Below, the ionisation energy, band gap and electron affinity are listed for 12 films with (010) faces. These values were obtained from calculations with LDA in CP2K 2026.2. The crystal structures had been relaxed with PBEsol before these calculations were made.

```
crystal,crystal structure,film,ionisation energy (eV),band gap (eV),electron affinity (eV)
LaYSc2O6(010),Cm,5.2 Å,4.64,2.8,1.817
Mg2ZnO3(010),Immm,6.3 Å,5.31,2.3,2.980
ZrTiPb2O6(010),Amm2,16.0 Å,5.80,2.3,3.515
ZrO2(010),P2_1/c,7.8 Å,3.98,2.2,1.788
AlBN2(010),Pmc2_1,5.0 Å,5.39,2.0,3.394
Al3InN4(010),Cm,6.4 Å,5.90,1.8,4.090
Al2B3P5(010),Cm,3.4 Å,5.85,1.5,4.359
Al2GaIn3As3P3(010),Cm,12.3 Å,5.32,1.1,4.223
Al6As5P(010),Cm,12.0 Å,5.45,1.0,4.438
Sb4Te3Se3(010),C2/m,8.3 Å,5.07,0.8,4.277
Ga10Hg5Te4Se6(010),–,"9 Å, Te at the surface",4.87,0.4,4.420
Al5InAs3P3(010),Cm,6.0 Å,5.52,0.4,5.162
```

A tendency can be seen for the electron affinity to be smaller where the band gap is larger. An exception is seen with Mg2ZnO3(010) and ZrO2(010): Mg2ZnO3(010) has the larger band gap (2.3 eV against 2.2 eV), yet its electron affinity (2.980 eV) is larger than that of ZrO2(010) (1.788 eV).